Overview of band gaps in crystals of space group P6_422

The values of band gaps shown here for 6 crystals of space group P6_422 come from PBE calculations carried out in VASP. The geometries used here come from an earlier relaxation with PBEsol. The mean atomic mass is not a calculated result. It follows directly from the chemical formula.

| crystal | band gap (eV) | mean atomic mass (u) |
|---|---|---|
| GeO2 | 3.03 | 35 |
| SnO2 | 2.04 | 50 |
| CO2 | 6.25 | 15 |
| SiO2 | 5.52 | 20 |
| VSn2 | 0.00 | 96 |
| ZnTe | 0.53 | 96 |

In this set, VSn2 has the smallest band gap, at 0.00 eV, and CO2 the largest band gap, at 6.25 eV. Broadly speaking, crystals whose mean atomic mass is higher mostly have a smaller band gap.